A table of computed electron affinity and ionisation energy for films with (11-20) faces that contain oxygen

We calculated the electron affinity and ionisation energy of 9 films with (11-20) faces that contain oxygen with PBEsol. The runs were done in VASP 6.6.1. The table below collects the results. All structures had been relaxed with PBE before these calculations.

| crystal | crystal structure | film | electron affinity (eV) | ionisation energy (eV) |
|---|---|---|---|---|
| LaYO3(11-20) | P3m1 | 7.6 Å | 1.3 | 4.25 |
| YScO3(11-20) | P3m1 | 5.3 Å | 1.5 | 4.36 |
| SnPbO2(11-20) | R3m | 3.8 Å | 2.5 | 4.59 |
| InCuO2(11-20) | R3m | 5.2 Å | 4.6 | 4.61 |
| HfAl2PbO6(11-20) | P-3m1 | 7.0 Å | 3.0 | 4.73 |
| CaTiTeO2(11-20) | P3m1 | 3.7 Å | 3.2 | 4.77 |
| ScZnInO4(11-20) | R3m | 8.6 Å | 3.7 | 5.44 |
| MgZnCdO3(11-20) | P3m1 | 10.1 Å | 4.5 | 5.52 |
| LiNbO3(11-20) | R3c | 5.2 Å | 3.5 | 6.79 |

Crystals with a larger electron affinity tend to have a higher ionisation energy. The trend is not strict. Compare InCuO2(11-20) with LiNbO3(11-20). The electron affinity is larger for InCuO2(11-20) (4.6 eV against 3.5 eV). The ionisation energy is lower for InCuO2(11-20) (4.61 eV against 6.79 eV). InCuO2(11-20) has the largest electron affinity in the table, at 4.6 eV. LaYO3(11-20) has the smallest, at 1.3 eV.